We calculated the distance to the site's neighbours and change in volume per atom of 13 point defects in crystals that contain lead using MACE-MPA-0+D3(BJ) as implemented in MACE. The table below collects the values.

| crystal | crystal structure | defect | mean distance to neighbours (Å) | change in volume (%) |
|---|---|---|---|---|
| PbI2 | CdI2 type | Sb-doped, −0.75% biaxial strain in the (0001) plane, cell of 27 atoms | 3.062 | -1.756 |
| PbBi2Sb2Te7 | P3m1 | Mg-doped, cell of 36 atoms | 2.993 | -0.850 |
| MnPbI4 | R-3m | Cl-doped, cell of 24 atoms | 2.664 | -1.524 |
| PbTiO3 | P4mm | Sb-doped, cell of 40 atoms | 2.538 | 0.007 |
| Ti3PbO7 | P2_1/m | Ag-doped, cell of 44 atoms | 2.462 | -0.203 |
| ZnPbSeS | P3m1 | 12.5% Al | 2.368 | 1.052 |
| ZrTiPb2O6 | P4mm | Bi-doped, cell of 40 atoms | 2.295 | -0.578 |
| HgPbO3 | R-3c | 16.7% N | 2.239 | 0.369 |
| ZrGePb2O6 | I4mm | 16.7% N | 2.176 | 5.609 |
| HfTiPb2O6 | Pmm2 | 8.33% F | 2.137 | 2.057 |
| ZnPb3O4 | P4mm | 8.33% In | 2.121 | -0.955 |
| Zn3Pb5O8 | P4mm | Sb-doped, cell of 32 atoms | 2.110 | -0.576 |
| Ba2SrPbO | P4/mmm | 16.7% Zr, +3.6% biaxial strain in the (001) plane | 2.045 | -1.955 |

The largest distance to the site's neighbours belonged to Sb-doped PbI2 (3.062 Å), the smallest to Ba2SrPbO with 16.7% Zr (2.045 Å). In this table, the distance to the site's neighbours and the change in volume per atom showed no clear relation to each other. Averaged over the 9 crystals that contain oxygen, the distance to the site's neighbours came to 2.236 Å. For the others it was 2.772 Å.